The following table gives elastic constant C12 and Debye temperature for 13 crystals of space group P3m1. These are calculated values, obtained with MACE at the MACE-MPA-0 level.

```
crystal     C12 (GPa)  elastic Debye temperature (K)
ZrHfWN3        208.13                         426.79
TiNbN2         201.03                         457.62
TiAlN2         126.03                         640.36
Si7GeSnC7       92.13                         666.28
MgZn2HgO4       81.36                         229.87
FeMoBiP         81.21                         277.27
CaZn2CdO4       78.97                         279.85
Ge11C           44.95                         315.03
AlIn2As2P       44.38                         265.43
Zn4Te2SeS       37.66                         226.41
Cd8TeSe3S4      36.78                         179.58
InBPN           36.42                         381.35
ZnCd2Se3        32.33                         187.99
```

On the whole, crystals with a higher Debye temperature also have a higher elastic constant C12. This does not hold for every pair. InBPN has the higher Debye temperature (381.35 K against 229.87 K for MgZn2HgO4), yet its elastic constant C12 is lower: 36.42 GPa against 81.36 GPa. Averaged over the 3 crystals that contain selenium, the Debye temperature is 197.99 K. For the others the mean is 393.99 K.